Below are 6 crystals with the hcp structure. Their bulk modulus and lattice parameter a come from calculations with LDA, run in VASP.

```
crystal  bulk modulus (GPa)  a (Å)
Al                    80.33   2.81
Y                     44.10   3.54
Ru                   372.68   2.68
Co                   272.92   2.43
Fe                   349.46   2.41
Pb                    53.42   3.41
```

Of all the crystals here, Ru has the highest bulk modulus, with 372.68 GPa. The lowest bulk modulus is found for Y, with 44.10 GPa. Most crystals with a larger lattice parameter a have a lower bulk modulus. This is a tendency, not a strict rule. Ru and Co go against this tendency. Ru has the larger lattice parameter a of the two (2.68 Å and 2.43 Å), but its bulk modulus of 372.68 GPa is higher than that of Co, which is 272.92 GPa.